# Transverse speed of sound and volume per atom of crystals of four elements

For each of 12 crystals of four elements, the table gives the transverse speed of sound and volume per atom as calculated with PET-MAD-S 1.6+D3(BJ) in UPET.

| crystal | transverse speed of sound (km/s) | volume per atom (Å³) |
|---|---|---|
| SiBPN4 (R3) | 5.99 | 11.650 |
| Sc3Al2InN6 (Cm) | 4.92 | 10.491 |
| Al3GaP2N2 (Cmc2_1) | 4.66 | 14.753 |
| Mg2SiSnN4 (I-4) | 4.47 | 12.072 |
| AlGa3TlN5 (R3m) | 3.57 | 12.144 |
| LiTiAlPd (F-43m) | 3.44 | 14.139 |
| Al5SbAs3P (R3m) | 3.21 | 23.299 |
| V2AlBiO8 (P-1) | 2.80 | 11.168 |
| BaZnAsF (P4/nmm) | 2.31 | 21.068 |
| Rb4PdPtC4 (C2/m) | 1.93 | 25.439 |
| ZnCd3Te2S2 (Cmm2) | 1.79 | 27.844 |
| Zn2Cd4Te5S (P1) | 1.72 | 30.373 |

As a tendency, a higher transverse speed of sound goes with a smaller volume per atom. For Al3GaP2N2 and V2AlBiO8 the order is different: Al3GaP2N2 has the higher transverse speed of sound (4.66 km/s versus 2.80 km/s), while its volume per atom (14.753 Å³) is larger than that of V2AlBiO8 (11.168 Å³). Of all the entries, SiBPN4 has the highest transverse speed of sound, at 5.99 km/s. The lowest transverse speed of sound, 1.72 km/s, is found for Zn2Cd4Te5S.